Calculated minimum direct gap, volume per atom and effective hole mass of crystals of four elements

For 11 crystals of four elements, the minimum direct gap, volume per atom and effective hole mass given below were calculated with HSE06+D3 in VASP. The mean atomic mass is not a calculated result but follows directly from the chemical formula.

```
crystal	structure	minimum direct gap (eV)	volume per atom (Å³)	hole mass (mₑ)	mean atomic mass (u)
H15C14SO	P-1	1.662	9.495	2.63	7.46
TiAs2O6F2	P-3m1	4.285	14.254	2.03	30.15
H2C4NO	P2_1/c	4.162	10.791	2.67	10.01
TeH5C5N3	P-1	2.094	12.552	1.86	16.77
H4CN2O	P-42_1m	6.692	8.873	4.71	7.51
TiP2O6F2	P-3m1	4.128	12.907	1.83	22.16
TiN2O6F2	P-3m1	3.010	11.032	2.00	19.08
Bi6Te3Se4S2	P-1	1.556	30.421	0.66	134.45
HC4IN	P-1	2.207	15.880	1.07	27.14
H4SeCN2	P-42_1m	4.699	13.775	2.23	15.38
FeSn2C6N6	P-3	4.980	16.594	3.28	29.96
```

At the top of the minimum direct gap scale stands H4CN2O with 6.692 eV, at the bottom Bi6Te3Se4S2 with 1.556 eV. Crystals with a larger effective hole mass tend to have a larger minimum direct gap as well. Compared with TiP2O6F2, H15C14SO has a larger effective hole mass (2.63 mₑ against 1.83 mₑ) but a smaller minimum direct gap (1.662 eV against 4.128 eV), contrary to the trend. Along the series TiN2O6F2 3.010 eV, TiP2O6F2 4.128 eV, TiAs2O6F2 4.285 eV, only one element changes, moving down a group, and the minimum direct gap rises at each step. The effective hole mass is 2.63 mₑ for H15C14SO and 2.67 mₑ for H2C4NO, nearly equal, whereas the minimum direct gap is clearly different at 1.662 eV and 4.162 eV respectively.